**Crystals that contain sulfur: computed maximum zone-centre phonon frequency without LO shift, minimum optical phonon frequency and mean nearest-neighbour distance**

The table lists maximum zone-centre phonon frequency without LO shift, minimum optical phonon frequency and mean nearest-neighbour distance for 18 crystals that contain sulfur, calculated at the PET-OMat-S level with UPET.

```json
[
  {"crystal": "NaBiS2", "structure": "R-3m", "max. phonon at Γ, no LO shift (cm⁻¹)": 252.46, "min. optical phonon at Γ (cm⁻¹)": 84, "mean nearest-neighbour distance (Å)": 2.877},
  {"crystal": "Zn4Se3S", "structure": "P-43m", "max. phonon at Γ, no LO shift (cm⁻¹)": 267.76, "min. optical phonon at Γ (cm⁻¹)": 73, "mean nearest-neighbour distance (Å)": 2.422},
  {"crystal": "Al3Fe3S4O4", "structure": "R3m", "max. phonon at Γ, no LO shift (cm⁻¹)": 721.48, "min. optical phonon at Γ (cm⁻¹)": 69, "mean nearest-neighbour distance (Å)": 2.042},
  {"crystal": "Cu3PSe2S2", "structure": "C2", "max. phonon at Γ, no LO shift (cm⁻¹)": 410.53, "min. optical phonon at Γ (cm⁻¹)": 64, "mean nearest-neighbour distance (Å)": 2.229},
  {"crystal": "NaGaS2", "structure": "I4/mcm", "max. phonon at Γ, no LO shift (cm⁻¹)": 373.58, "min. optical phonon at Γ (cm⁻¹)": 60, "mean nearest-neighbour distance (Å)": 2.513},
  {"crystal": "MgBe3Se2S2", "structure": "R3m", "max. phonon at Γ, no LO shift (cm⁻¹)": 604.33, "min. optical phonon at Γ (cm⁻¹)": 50, "mean nearest-neighbour distance (Å)": 2.191},
  {"crystal": "Cu2S", "structure": "P4_32_12", "max. phonon at Γ, no LO shift (cm⁻¹)": 310.67, "min. optical phonon at Γ (cm⁻¹)": 47, "mean nearest-neighbour distance (Å)": 2.288},
  {"crystal": "CdCu2SnSe3S", "structure": "Cm", "max. phonon at Γ, no LO shift (cm⁻¹)": 288.48, "min. optical phonon at Γ (cm⁻¹)": 47, "mean nearest-neighbour distance (Å)": 2.417},
  {"crystal": "Mg6TeS5", "structure": "P3m1", "max. phonon at Γ, no LO shift (cm⁻¹)": 383.91, "min. optical phonon at Γ (cm⁻¹)": 33, "mean nearest-neighbour distance (Å)": 2.490},
  {"crystal": "AlTlAg2S4", "structure": "I-4", "max. phonon at Γ, no LO shift (cm⁻¹)": 400.72, "min. optical phonon at Γ (cm⁻¹)": 33, "mean nearest-neighbour distance (Å)": 2.394},
  {"crystal": "Cd5HgS6", "structure": "P3m1", "max. phonon at Γ, no LO shift (cm⁻¹)": 280.30, "min. optical phonon at Γ (cm⁻¹)": 22, "mean nearest-neighbour distance (Å)": 2.574},
  {"crystal": "GaAuTeS", "structure": "Aem2", "max. phonon at Γ, no LO shift (cm⁻¹)": 301.01, "min. optical phonon at Γ (cm⁻¹)": -35, "mean nearest-neighbour distance (Å)": 2.485},
  {"crystal": "CsCuMoS4", "structure": "F-43m", "max. phonon at Γ, no LO shift (cm⁻¹)": 502.70, "min. optical phonon at Γ (cm⁻¹)": -80, "mean nearest-neighbour distance (Å)": 2.497},
  {"crystal": "Li2CrGeS6", "structure": "R3", "max. phonon at Γ, no LO shift (cm⁻¹)": 356.34, "min. optical phonon at Γ (cm⁻¹)": -84, "mean nearest-neighbour distance (Å)": 2.281},
  {"crystal": "Ta3SbS10", "structure": "P4mm", "max. phonon at Γ, no LO shift (cm⁻¹)": 496.79, "min. optical phonon at Γ (cm⁻¹)": -92, "mean nearest-neighbour distance (Å)": 2.334},
  {"crystal": "Ge3Sn2Se4S", "structure": "Cm", "max. phonon at Γ, no LO shift (cm⁻¹)": 226.89, "min. optical phonon at Γ (cm⁻¹)": -106, "mean nearest-neighbour distance (Å)": 2.633},
  {"crystal": "BaTi2PbS6", "structure": "P4/mmm", "max. phonon at Γ, no LO shift (cm⁻¹)": 376.53, "min. optical phonon at Γ (cm⁻¹)": -160, "mean nearest-neighbour distance (Å)": 2.591},
  {"crystal": "Be3Pb3Se4S2", "structure": "P4mm", "max. phonon at Γ, no LO shift (cm⁻¹)": 705.49, "min. optical phonon at Γ (cm⁻¹)": -384, "mean nearest-neighbour distance (Å)": 2.354}
]
```

The minimum optical phonon frequencies span −384 cm⁻¹ (Be3Pb3Se4S2) to 84 cm⁻¹ (NaBiS2). The table gives no sign of a systematic relation between mean nearest-neighbour distance and minimum optical phonon frequency. Ta3SbS10 and Be3Pb3Se4S2 nearly match in mean nearest-neighbour distance, at 2.334 Å and 2.354 Å, while their minimum optical phonon frequencies of −92 cm⁻¹ and −384 cm⁻¹ are well apart. Where the phonon table shows a negative frequency, the frequency is imaginary. This indicates that the crystal is not stable in the listed structure. Whether all of these crystals can be made is beyond what such calculations show. A few exist only as computed structures.